**Table of calculated shear modulus, maximum zone-centre phonon frequency without LO shift and density: crystals of space group Pmm2**

The following table gives the shear modulus, maximum zone-centre phonon frequency without LO shift and density of 13 crystals of space group Pmm2, as calculated in UPET with PET-OMAD-S.

| crystal | shear modulus (GPa) | max. phonon at Γ, no LO shift (cm⁻¹) | density (g/cm³) |
|---|---|---|---|
| Au6GeSn | 18.9 | 141.32 | 16.0 |
| Ag3Hg3Sn2 | 7.7 | 142.02 | 11.6 |
| TiCu6Mo | 66.2 | 273.55 | 8.8 |
| GaCu6Si | 51.4 | 282.67 | 8.5 |
| Al2In2BiSbAs2 | 22.1 | 314.78 | 5.5 |
| Al2In2Sb3As | 23.7 | 321.87 | 5.0 |
| Si2Ge3Sn3 | 26.6 | 347.11 | 5.0 |
| Si3Ge4Pb | 32.5 | 390.51 | 5.2 |
| TiTa2NbSi4 | 67.7 | 418.48 | 8.3 |
| Ti3VSi8 | 95.8 | 469.54 | 4.3 |
| BeCdSeS | 28.9 | 513.77 | 4.7 |
| In7BAs8 | 25.1 | 534.81 | 5.6 |
| Si2SnC | 28.6 | 679.75 | 4.5 |

The highest density in the table belongs to Au6GeSn (16.0 g/cm³), and the lowest belongs to Ti3VSi8 (4.3 g/cm³). The maximum zone-centre phonon frequency without LO shift and the density mostly move in opposite directions. A crystal with a higher maximum zone-centre phonon frequency without LO shift usually has a lower density. Compare In7BAs8 and Al2In2Sb3As: the maximum zone-centre phonon frequency without LO shift is higher for In7BAs8 (534.81 cm⁻¹ as opposed to 321.87 cm⁻¹), yet the density of In7BAs8 is higher, at 5.6 g/cm³ against 5.0 g/cm³. The mean density is 9.3 g/cm³ for the 4 crystals that contain tin, and 6.2 g/cm³ for all the others.